Table of density, elastic constant C13 and elastic constant C12 for crystals of four elements

SevenNet 0.13.0 calculations with SevenNet-0 gave the density, elastic constant C13 and elastic constant C12 of the 10 crystals of four elements in the table.

| crystal | structure | density (g/cm³) | C13 (GPa) | C12 (GPa) |
|---|---|---|---|---|
| KMnCuN2 | P-4m2 | 4.2 | 30.17 | 52.7 |
| MgCu2SeS2 | P3m1 | 4.0 | 48.97 | 53.2 |
| HfTiPb2O6 | R3m | 9.0 | 70.61 | 102.7 |
| Sr3Hf2TaO9 | P-3m1 | 7.5 | 121.82 | 104.7 |
| Ti2FeNiO6 | R3 | 4.8 | 87.43 | 122.8 |
| Al4CoNiRu2 | R-3m | 7.0 | 148.99 | 162.3 |
| ZrVNiSi2 | I-4m2 | 5.8 | 145.80 | 173.9 |
| Ti2Ta2NbRu5 | P4/mmm | 11.3 | 214.46 | 207.0 |
| Co3W3Si2Ge | P-6 | 12.1 | 229.40 | 208.1 |
| Co2Ni2SiGe | P3m1 | 8.3 | 126.33 | 226.9 |

No crystal in the table exceeds Co3W3Si2Ge in density (12.1 g/cm³), and none falls below MgCu2SeS2 (4.0 g/cm³). A higher elastic constant C13 generally goes with a higher density here, though not in every case. Not every pair fits. Although the elastic constant C13 of ZrVNiSi2 is higher than that of HfTiPb2O6 (145.80 GPa, 70.61 GPa), its density, 5.8 g/cm³, is lower than the 9.0 g/cm³ of HfTiPb2O6.